## Results for crystals of three elements: minimum direct gaps

The following table contains calculated values of the minimum direct gaps for 18 crystals of three elements. The calculations were performed in Quantum ESPRESSO with LDA. The calculations were performed on structures that had been relaxed beforehand with PBE+D3(BJ). Unlike the other columns, the mean atomic mass derives from the chemical formula alone.

```
crystal   structure  mean atomic mass (u)  minimum direct gap (eV)
Sb2Te2S         R3m                106.16                     0.46
NiPtO4         C2/m                 52.96                     0.47
Sn3Se5S        P3m1                 87.01                     0.65
Sn4Se3S5       P3m1                 72.67                     0.75
PdPtCl4          Pc                 73.88                     0.99
Mg2PI          P3m1                 51.62                     1.03
SiPBr          Ima2                 46.32                     1.15
PtSnS4         C2/m                 73.67                     1.17
ZrSn4S10      P-3m1                 59.11                     1.29
WMoS4            Pm                 68.01                     1.56
ZnSn3O4        I4mm                 60.69                     1.88
GaAlN2         P3m1                 31.18                     1.89
AlB7N8           Cm                 13.42                     1.92
AlBN2            R3                 16.45                     2.05
Al2SeS          R3m                 41.25                     2.19
MgGeO3         P4mm                 28.99                     2.35
MgI2O6           P3                 41.57                     3.03
AsPO4          Pnma                 28.32                     4.73
```

As a rule, though not without exceptions, the crystals with the higher mean atomic mass are those with the smaller minimum direct gap. The tendency is not followed by PtSnS4 and NiPtO4. Here PtSnS4 has the higher mean atomic mass, 73.67 u compared with 52.96 u, while its minimum direct gap of 1.17 eV is larger than the value of 0.47 eV for NiPtO4. For the 5 crystals in the table that contain oxygen, the mean minimum direct gap amounts to 2.49 eV. The remaining crystals average 1.32 eV. The minimum direct gap ranges from 0.46 eV for Sb2Te2S to 4.73 eV for AsPO4.